Each of the 7 point defects in crystals that contain germanium in the table has been treated with HSE06 in the unnamed code, and the maximum atomic spin moment, distance to the site's neighbours, gap between filled and empty levels and change in volume per atom given there are the results of these calculations.

```
crystal   crystal structure                      defect  max. spin moment of an atom (μB)  mean distance to neighbours (Å)  gap between filled and empty levels (eV)  change in volume (%)
ZnGeO3                 Pnma   P-doped, cell of 40 atoms                               0.4                           2.2820                                      1.69                   4.5
GeO2                 P3_121  Li-doped, cell of 27 atoms                               0.8                           1.8837                                      1.82                   4.1
BaGeB2O6                R-3   P-doped, cell of 40 atoms                               0.3                           1.8846                                      2.63                   3.9
CdGeP2                I-42d  Bi-doped, cell of 40 atoms                               0.1                           2.6588                                      0.45                   2.5
Ge3N4                P6_3/m                    8.33% Ni                               1.9                           1.8588                                      0.57                   0.7
GeS2                   Fdd2   B-doped, cell of 36 atoms                               0.3                           1.9194                                      1.63                  -1.4
In2Ge2O7               C2/m   B-doped, cell of 33 atoms                               0.4                           1.4816                                      2.47                  -3.2
```

Crystals with a larger maximum atomic spin moment tend to have a smaller distance to the site's neighbours. The tendency is not without exceptions. Thus P-doped ZnGeO3 has a larger maximum atomic spin moment than P-doped BaGeB2O6 (0.4 μB against 0.3 μB), yet its distance to the site's neighbours is larger: 2.2820 Å compared with 1.8846 Å. At the upper end of the maximum atomic spin moment values stands Ge3N4 with 8.33% Ni with 1.9 μB. The lower end is held by Bi-doped CdGeP2, with 0.1 μB.